Calculated ionisation energy and minimum direct gap of films with (010) faces that contain tellurium

For 18 films with (010) faces that contain tellurium, the table lists the ionisation energy and minimum direct gap as computed with HSE06@PBE. I ran all calculations in GPAW. For the crystal structures, I relied on a prior relaxation performed with r2SCAN.

```
crystal	crystal structure	film	ionisation energy (eV)	minimum direct gap (eV)
ZnBeHgTe3(010)	Cm	4.3 Å	5.8	2.70
ZnCdTe2(010)	Cm	6.6 Å	5.7	2.34
Cd3Te2Se(010)	Imm2	20.2 Å	5.7	1.53
MgCd2Te2Se(010)	Cm	6.7 Å	6.0	2.57
ZnCdHgTe3(010)	Imm2	9.0 Å	5.5	1.79
GeSnTe2(010)	Cm	6.4 Å	4.9	1.13
Zn2BeTeS2(010)	Imm2	3.9 Å	5.2	2.78
Cd2TeSe(010)	Pmn2_1	8.9 Å	5.9	2.00
Cd4TeSeS2(010)	Cm	6.4 Å	6.2	2.48
LaAsTe(010)	Pnma	8.3 Å	4.4	1.34
MgCdHgTe3(010)	Imm2	9.2 Å	5.7	1.99
Mg3ZnCd2Te6(010)	Cm	20.4 Å	5.9	2.35
Mg2Zn4Te3S3(010)	Cm	6.2 Å	6.4	3.39
Ag4TeSe(010)	Pc	8.7 Å	5.4	1.12
TlAgTe(010)	Pnma	7.3 Å	5.1	1.32
BeCd4Te3Se2(010)	Cm	4.3 Å	6.1	2.86
Zn5HgTe6(010)	Cm	13.0 Å	5.5	2.03
Ge2TeSe(010)	Cm	8.1 Å	5.1	1.42
```

I observe a tendency for the minimum direct gap to increase along with the ionisation energy, with some exceptions. Compare Cd2TeSe(010) and Zn2BeTeS2(010). The ionisation energy of Cd2TeSe(010) is higher (5.9 eV against 5.2 eV), but its minimum direct gap is smaller (2.00 eV against 2.78 eV), contrary to the tendency. The 3 crystals that contain sulfur have a mean minimum direct gap of 2.88 eV, against 1.90 eV for the rest. The minimum direct gap ranges from 1.12 eV for Ag4TeSe(010) to 3.39 eV for Mg2Zn4Te3S3(010).